# Calculated density of states near the Fermi level, lattice parameter a, lattice parameter b and density of crystals of space group Immm that contain carbon

For 10 crystals of space group Immm that contain carbon, the density of states near the Fermi level, lattice parameter a, lattice parameter b and density were calculated with PBEsol, using Quantum ESPRESSO 7.5. The table collects the results.

| crystal | DOS within 0.2 eV of the Fermi level (states/eV per atom) | a (Å) | b (Å) | density (g/cm³) |
|---|---|---|---|---|
| Ta2CrC3 | 0.3 | 3.096 | 4.3679 | 12.057 |
| Nb3CN2 | 0.4 | 3.106 | 4.3891 | 8.248 |
| ZrTi2C3 | 0.2 | 3.132 | 4.4445 | 5.669 |
| Ta2NbC3 | 0.3 | 3.142 | 4.4440 | 12.381 |
| TaNb2C3 | 0.3 | 3.145 | 4.4462 | 10.137 |
| ZrTa2C3 | 0.3 | 3.182 | 4.5110 | 11.831 |
| Hf2TaC3 | 0.2 | 3.214 | 4.5432 | 13.523 |
| Sc3FeC4 | 0.4 | 3.362 | 4.2989 | 4.595 |
| Sc3CoC4 | 0.4 | 3.399 | 4.2880 | 4.663 |
| Sc3IrC4 | 0.3 | 3.408 | 4.4156 | 6.841 |

The density of states near the Fermi level and the lattice parameter b tend to move in opposite directions: a higher density of states near the Fermi level usually comes with a smaller lattice parameter b. ZrTa2C3 and ZrTi2C3 go against the tendency. With 0.3 states/eV per atom against 0.2 states/eV per atom, the density of states near the Fermi level of ZrTa2C3 is higher, while its lattice parameter b, 4.5110 Å, is larger than that of ZrTi2C3, 4.4445 Å. Of all entries, Hf2TaC3 shows the largest lattice parameter b and Sc3CoC4 the smallest lattice parameter b. For the lattice parameter b, the mean is 4.3342 Å over the 3 crystals that contain scandium and 4.4494 Å over all others.